For 14 crystals that contain phosphorus, we calculated the Fermi velocity, density of states near the Fermi level and volume per atom with PBEsol, using VASP 6.6.1, and the results are collected in the table below.

\begin{tabular}{lrrrr}
\hline
crystal & structure & mean Fermi velocity (×10⁵ m/s) & DOS within 0.2 eV of the Fermi level (states/eV per atom) & volume per atom (Å³) \\
\hline
MnNi2P & Heusler & 3.9 & 0.599 & 11.002 \\
Ir2P & antifluorite & 9.8 & 0.303 & 14.171 \\
Zr2PC & P-3m1 & 3.2 & 0.585 & 15.297 \\
Fe2PI & R-3m & 2.0 & 0.959 & 15.393 \\
LiNbP2 & R-3m & 4.0 & 0.402 & 16.264 \\
ErP2 & P6/mmm & 1.5 & 2.530 & 17.740 \\
GaBSbP & R3m & 10.2 & 0.319 & 17.849 \\
ZnIrP2 & R3m & 6.1 & 0.402 & 18.580 \\
NiAgPI & R3m & 3.4 & 0.544 & 19.928 \\
SnP & WC type & 10.4 & 0.393 & 21.110 \\
TmP & rock salt & 0.8 & 4.438 & 21.182 \\
LaLuPCl & R3m & 5.0 & 0.402 & 22.876 \\
BaHfPCl & R3m & 3.1 & 0.342 & 24.049 \\
GaBiSbP & Pmm2 & 5.3 & 0.380 & 26.795 \\
\hline
\end{tabular}

The Fermi velocity and the density of states near the Fermi level largely run against each other, so a higher Fermi velocity mostly comes with a lower density of states near the Fermi level. An exception is LiNbP2: its Fermi velocity is higher than that of BaHfPCl (4.0 ×10⁵ m/s against 3.1 ×10⁵ m/s), yet its density of states near the Fermi level is higher (0.402 states/eV per atom against 0.342 states/eV per atom).

The same kind of exception also appears for SnP and Ir2P, where the higher Fermi velocity belongs to SnP (10.4 ×10⁵ m/s against 9.8 ×10⁵ m/s) and yet the density of states near the Fermi level of SnP is higher, at 0.393 states/eV per atom compared with 0.303 states/eV per atom for Ir2P. Of all the entries, TmP reaches the highest density of states near the Fermi level, 4.438 states/eV per atom, whereas Ir2P shows the lowest, 0.303 states/eV per atom.